## Density and volume per atom for a set of crystals of space group C2/m

We report the density and volume per atom of 11 crystals of space group C2/m. The values were obtained from PBE calculations in the unnamed plane-wave code. Unlike the other columns, the mean atomic mass was not calculated but taken from the formula.

```
crystal   density (g/cm³)  volume per atom (Å³)  mean atomic mass (u)
Mo2H                  9.4                  11.3                 64.30
Mn                    8.5                  10.7                 54.94
Ga5As3N2              5.7                  17.5                 60.14
Y2GeS4                3.6                  24.6                 54.10
B                     2.7                   6.6                 10.81
Al5P2                 2.5                  18.5                 28.12
Cl                    1.7                  35.0                 35.45
Rb                    1.5                  92.1                 85.47
Li3H2                 0.7                  10.2                  4.57
Li                    0.6                  20.2                  6.94
H                     0.1                  15.7                  1.01
```

The density is highest for Mo2H and lowest for H. In most cases, the crystals with the higher mean atomic mass also have the higher density. The tendency does not hold for Rb and Y2GeS4. Although Rb has a higher mean atomic mass, 85.47 u compared with 54.10 u, its density of 1.5 g/cm³ is lower than the 3.6 g/cm³ of Y2GeS4. For Rb, the volume per atom is 92.1 Å³. For Y2GeS4, it is 24.6 Å³. This difference explains why Rb is the less dense crystal although its atoms are heavier. Density is the mean atomic mass divided by the volume per atom. Mn and Y2GeS4 match closely in mean atomic mass (54.94 u, 54.10 u) but not in density (8.5 g/cm³, 3.6 g/cm³). Volumes obtained with PBE are usually slightly larger than measured volumes. As a result, the densities are slightly too low.